**Calculated formation energy, effective electron mass and minimum optical phonon frequency of crystals that contain palladium**

Below are 7 crystals that contain palladium with their formation energy, effective electron mass and minimum optical phonon frequency. All values were calculated with r2SCAN using VASP.

| crystal | structure | formation energy (eV/atom) | electron mass (mₑ) | min. optical phonon at Γ (cm⁻¹) |
|---|---|---|---|---|
| K2PdF6 | Fm-3m | −2.34 | 2.0 | 46.8 |
| K2PdCl4 | P4/mmm | −1.61 | 1.1 | 88.8 |
| BaPdTe | I4_1md | −1.35 | 0.1 | 47.6 |
| ScPdSb | half-Heusler | −1.15 | 0.8 | 167.6 |
| ThPdSn | half-Heusler | −0.97 | 0.3 | 127.9 |
| HfPdSi | half-Heusler | −0.80 | 0.7 | 197.7 |
| PdP2 | C2/c | −0.50 | 0.2 | 122.4 |

On the whole, a higher formation energy goes along with a higher minimum optical phonon frequency in this table. PdP2 and ScPdSb go against the trend. With −0.50 eV/atom against −1.15 eV/atom, PdP2 has the higher formation energy, yet its minimum optical phonon frequency of 122.4 cm⁻¹ is lower than the 167.6 cm⁻¹ of ScPdSb. The highest minimum optical phonon frequency in the table belongs to HfPdSi, at 197.7 cm⁻¹, and the lowest minimum optical phonon frequency belongs to K2PdF6, at 46.8 cm⁻¹.